We calculated the distance to the site's neighbours and change in volume per atom of 15 point defects in crystals that contain platinum with PBE, using VASP. The results are listed below.

| crystal | crystal structure | defect | mean distance to neighbours (Å) | change in volume (%) |
|---|---|---|---|---|
| K2PtC2 | P-3m1 | 25% Au, +2% biaxial strain in the (0001) plane | 1.99 | 0.154 |
| PtAs2 | Pa-3 | 6.25% S | 2.49 | 0.051 |
| TiPtGe | half-Heusler | Cu-doped, cell of 24 atoms | 2.54 | -1.011 |
| Cu3Pt | Cu3Au type | Ir-doped, cell of 32 atoms | 2.62 | -0.271 |
| Pt3IrSi4 | Pm | 25% Ga | 2.65 | 2.040 |
| Cu2Pt | P-3m1 | Ni-doped, cell of 27 atoms | 2.65 | -1.499 |
| Ni3PtSi4 | Pmc2_1 | 6.25% Sn | 2.66 | 2.308 |
| Ni5Pt2IrSi4 | P3m1 | 6.67% Ag | 2.70 | 1.268 |
| Al4CuPt3 | R3 | 12.5% Cd | 2.76 | 2.756 |
| Pt2Ru3 | I4/mmm | 25% Pd, −0.8% biaxial strain in the (001) plane | 2.77 | -0.273 |
| HfPtSi | Pnma | In-doped, cell of 24 atoms | 2.80 | 2.719 |
| Pt2Rh | CdI2 type | Au-doped, +1.5% biaxial strain in the (0001) plane, cell of 27 atoms | 2.82 | 0.652 |
| PdPt3 | Cu3Au type | 25% Cd | 2.83 | 1.552 |
| Al4CuPt | I422 | Fe-doped, cell of 24 atoms | 2.95 | -1.077 |
| SrPtAs | P6_3/mmc | 25% Ca | 3.24 | -2.485 |

Knowing the distance to the site's neighbours of a crystal in this table tells little about its change in volume per atom. The distance to the site's neighbours hardly separates Ni-doped Cu2Pt (2.65 Å) from Ni3PtSi4 with 6.25% Sn (2.66 Å). Their changes in volume per atom, -1.499 % and 2.308 %, are clearly apart. Of all entries, SrPtAs with 25% Ca has the largest distance to the site's neighbours (3.24 Å) and K2PtC2 with 25% Au the smallest distance to the site's neighbours (1.99 Å).